For 13 crystals of space group Pc, density and volume per atom were calculated with PET-OMat-S in UPET and are given in the table. Unlike the other columns, the mean atomic mass followed directly from the formula.

```
crystal	density (g/cm³)	volume per atom (Å³)	mean atomic mass (u)
HfTiO4	7.29	11.026	48
Mg2SiGeN4	3.72	11.456	26
CoNi2Cu4Ir	10.90	11.863	78
ZrSnO4	6.22	12.196	46
GaIn3N4	6.55	14.909	59
ScIn3N4	5.88	15.715	56
HfVS4	5.42	18.247	60
ZrHfS4	5.48	20.095	66
La2ZnCu2Sn	7.04	23.162	98
Ga4SbAs2P	4.94	24.436	73
ZnCd2HgS4	5.20	24.712	77
Zn2Cd2Hg2Se3S3	5.77	26.131	91
ZnCd3Se4	5.28	28.224	90
```

- Where the volume per atom was larger, the mean atomic mass was mostly higher too.
- The comparison of HfVS4 with CoNi2Cu4Ir ran the other way. With 18.247 Å³ against 11.863 Å³, HfVS4 had the larger volume per atom, yet its mean atomic mass of 60 u was lower than the 78 u of CoNi2Cu4Ir.
- ZnCd2HgS4 and La2ZnCu2Sn were a further exception: ZnCd2HgS4 had the larger volume per atom (24.712 Å³ against 23.162 Å³), yet its mean atomic mass was lower than that of La2ZnCu2Sn (77 u against 98 u).